### Table of density of states near the Fermi level, net spin moment per atom and degree of spin polarisation near the Fermi level for crystals that contain iron

The table below lists the density of states near the Fermi level, net spin moment per atom and degree of spin polarisation near the Fermi level of 7 crystals that contain iron, all calculated with AM05 in Elk. The structures were not relaxed with the same method. That step had been done with PBEsol beforehand.

| crystal | structure | DOS within 0.2 eV of the Fermi level (states/eV per atom) | net moment per atom (μB) | degree of spin polarisation (%) |
|---|---|---|---|---|
| FePd3 | Cu3Au type | 0.9 | 1.058 | 47.4 |
| FeNi3 | Cu3Au type | 0.7 | 1.179 | 57.1 |
| FePd | CsCl type | 1.5 | 1.704 | 84.6 |
| FeCo3 | Cu3Au type | 1.1 | 1.776 | 53.0 |
| Fe2CoNi | P4/mmm | 1.1 | 1.805 | 43.5 |
| Fe3Au | Cu3Au type | 1.0 | 1.939 | 67.5 |
| FeCo | CsCl type | 0.7 | 2.255 | 57.1 |

If you sort the crystals by degree of spin polarisation near the Fermi level, the net spin moment per atom jumps around without any clear trend. The degree of spin polarisation near the Fermi level ranges from 43.5 % for Fe2CoNi up to 84.6 % for FePd.